# Calculated formation energy, mean nearest-neighbour distance and density of crystals of four elements

Here the calculated formation energy, mean nearest-neighbour distance and density are shown for 9 crystals of four elements. The values come from PBEsol calculations carried out in the unnamed code. The mean atomic mass is taken from the formula of each crystal and does not come from the calculations.

| crystal | formation energy (eV/atom) | mean atomic mass (u) | mean nearest-neighbour distance (Å) | density (g/cm³) |
|---|---|---|---|---|
| ZrHfW2N4 (I-4m2) | -0.93 | 86.7 | 2.1726 | 13.4 |
| InAu2Pd3Sn2 (Pmm2) | -0.30 | 133.2 | 2.8039 | 12.4 |
| TiTa2VC2 (P3m1) | -0.58 | 80.8 | 2.1146 | 10.6 |
| Ta2NbSi2Ge4 (C222) | -0.43 | 89.1 | 2.6018 | 9.6 |
| NiAuPd2Si4 (Pm) | -0.41 | 72.6 | 2.3850 | 8.3 |
| Ca3Au3Sb2P (P-6) | -0.81 | 109.5 | 2.7709 | 8.3 |
| Ti2VCN2 (I4/mmm) | -1.44 | 31.1 | 2.0692 | 5.7 |
| BiSbP2O8 (Pm) | -1.97 | 43.4 | 1.6410 | 5.4 |
| AlGa3As2P2 (Cm) | -0.40 | 56.0 | 2.3823 | 4.3 |

The two ends of the mean nearest-neighbour distance column are InAu2Pd3Sn2, whose value of 2.8039 Å is the largest, and BiSbP2O8, whose value of 1.6410 Å is the smallest. Across most of the table, the crystals with a higher mean atomic mass are also the ones with a larger mean nearest-neighbour distance. NiAuPd2Si4 and ZrHfW2N4 are one counterexample. The mean atomic mass of ZrHfW2N4 (86.7 u) is higher than that of NiAuPd2Si4 (72.6 u), but the mean nearest-neighbour distance of ZrHfW2N4 (2.1726 Å) is smaller than that of NiAuPd2Si4 (2.3850 Å).